Data brief: band gap and mean nearest-neighbour distance of films that contain hafnium

This brief covers 12 films that contain hafnium. For each, it gives band gap and mean nearest-neighbour distance. The values come from PBE calculations run in SIESTA 5.4.2.

```
crystal	crystal structure	film	band gap (eV)	mean nearest-neighbour distance (Å)
HfTiN2(010)	Pmmn	6.6 Å	0.000	2.14
Hf2FeCoSi2(110)	–	8 Å, Fe at the surface	0.000	2.40
HfCoSi(110)	–	8 Å, Co at the surface	0.000	2.38
HfO2(001)	rutile	8.1 Å	3.267	2.01
HfSiO4(110)	F-43m	5.8 Å	4.641	1.70
HfCoNiSi2(100)	I-4m2	7.4 Å	0.000	2.33
HfN(001)	rock salt	4.5 Å	0.000	2.26
ZrHf(10-10)	R-3m	6.3 Å	0.000	3.01
Hf2Cu(001)	I4/mmm	22.3 Å	0.000	2.83
HfCo2Si2(100)	I4/mmm	5.5 Å	0.000	2.34
Hf2CoPtSi2(110)	–	8 Å, Pt at the surface	0.000	2.43
HfNi2Si2(100)	I4/mmm	5.6 Å	0.000	2.36
```

The mean nearest-neighbour distance spans from 1.70 Å for HfSiO4(110) to 3.01 Å for ZrHf(10-10). The trend is negative. A larger band gap usually comes with a smaller mean nearest-neighbour distance.